## Computed outward shift of the neighbours, defect formation energy and maximum shift of a host atom for a set of point defects in crystals that contain nitrogen

Below are 12 point defects in crystals that contain nitrogen with their outward shift of the neighbours, defect formation energy and maximum shift of a host atom. Every value comes from a PET-OMat-S calculation in UPET 0.3.1.

| crystal | crystal structure | defect | mean outward shift of neighbours (Å) | defect formation energy (eV) | max. shift of a host atom (Å) |
|---|---|---|---|---|---|
| Si3Ge3N8 | P-6 | N vacancy (next to 2 Ge and 1 Si), cell of 27 atoms | 0.158 | 2.766 | 0.838 |
| Mg2SiSnN4 | I-4 | Si vacancy, cell of 39 atoms | 0.399 | 11.283 | 0.404 |
| AlIn2N3 | P3m1 | In vacancy (site 1 of 2), cell of 23 atoms | 0.206 | 6.009 | 0.295 |
| Sc2AlIn2N5 | C2/m | In vacancy, cell of 29 atoms | 0.108 | 3.733 | 0.187 |
| Al7GaP2N6 | Cm | N vacancy (site 5 of 6), cell of 31 atoms | -0.015 | 3.479 | 0.170 |
| Sc5Al3N8 | C2/m | Al vacancy (site 2 of 2), cell of 31 atoms | 0.154 | 7.718 | 0.164 |
| Zr3TiN4 | Pm-3m | Ti vacancy, cell of 31 atoms | 0.144 | 2.103 | 0.144 |
| Ta2Nb3WC3N3 | P31m | Ta vacancy, cell of 35 atoms | 0.083 | 2.950 | 0.119 |
| HfTiNb2N4 | Pmm2 | Ti vacancy, cell of 31 atoms | 0.087 | 3.636 | 0.102 |
| HfNbCN | R3m | N-on-C antisite, cell of 28 atoms | 0.047 | -1.229 | 0.088 |
| ZrHf2CN2 | P3m1 | Hf-on-Zr antisite, cell of 24 atoms | -0.023 | -0.041 | 0.029 |
| HfN | I4/mmm | N vacancy, −1% biaxial strain in the (001) plane, cell of 31 atoms | 0.004 | -0.254 | 0.029 |

- The highest defect formation energy belongs to the Si vacancy in Mg2SiSnN4 (11.283 eV), the lowest defect formation energy to the N-on-C antisite in HfNbCN (-1.229 eV).
- As a rule, though not without exceptions, a larger outward shift of the neighbours goes with a higher defect formation energy in this table.
- The tendency does not hold for the N vacancy in Si3Ge3N8 and the In vacancy in Sc2AlIn2N5. The outward shift of the neighbours of the N vacancy in Si3Ge3N8 is larger (0.158 Å against 0.108 Å), but its defect formation energy is lower (2.766 eV against 3.733 eV).
- The trend also fails for the Ti vacancy in Zr3TiN4 relative to the N vacancy in Al7GaP2N6. Although its outward shift of the neighbours is larger (0.144 Å versus -0.015 Å), the Ti vacancy in Zr3TiN4 has a defect formation energy of 2.103 eV, which is lower than the 3.479 eV of the N vacancy in Al7GaP2N6.

Each defect is neutral. Atoms removed or added are exchanged with the pure elements, and the energies refer to this exchange.